Band gaps of crystals that contain titanium

For 10 crystals that contain titanium, the band gaps were calculated with G0W0@PBE, using VASP, and are listed in the table. Structural relaxation was done beforehand, with PBEsol. The mean atomic mass comes from the formula of each crystal rather than from the calculations.

```
crystal       structure  mean atomic mass (u)  band gap (eV)
Ti3GeO8            C2/m                  28.7            2.8
TiGeO4           P6_3mc                  30.7            7.0
ZrTiO4            F-43m                  33.8            6.2
Ti2SnO6            C222                  34.5            5.7
TiSnO4           P2_1/c                  38.4            3.2
BaSrTi2O6            Cm                  41.7            3.6
Ba2HfTiO6          P4mm                  59.7            4.2
TiPtGe     half-Heusler                 105.2            1.3
BaTiTe3            P3m1                 113.6            0.7
TiPtSn     half-Heusler                 120.6            1.1
```

As a rule, the mean atomic mass is lower where the band gap is larger, though the trend is not strict. Compare Ti2SnO6 with Ti3GeO8: the band gap is 5.7 eV for Ti2SnO6 and 2.8 eV for Ti3GeO8, so Ti2SnO6 has the larger band gap. Its mean atomic mass, however, is higher, 34.5 u against 28.7 u. The same kind of exception appears for Ba2HfTiO6 and TiSnO4. Of the two, Ba2HfTiO6 has the larger band gap, 4.2 eV against 3.2 eV, but its mean atomic mass is higher: 59.7 u against 38.4 u for TiSnO4. The band gap ranges from 0.7 eV for BaTiTe3 to 7.0 eV for TiGeO4.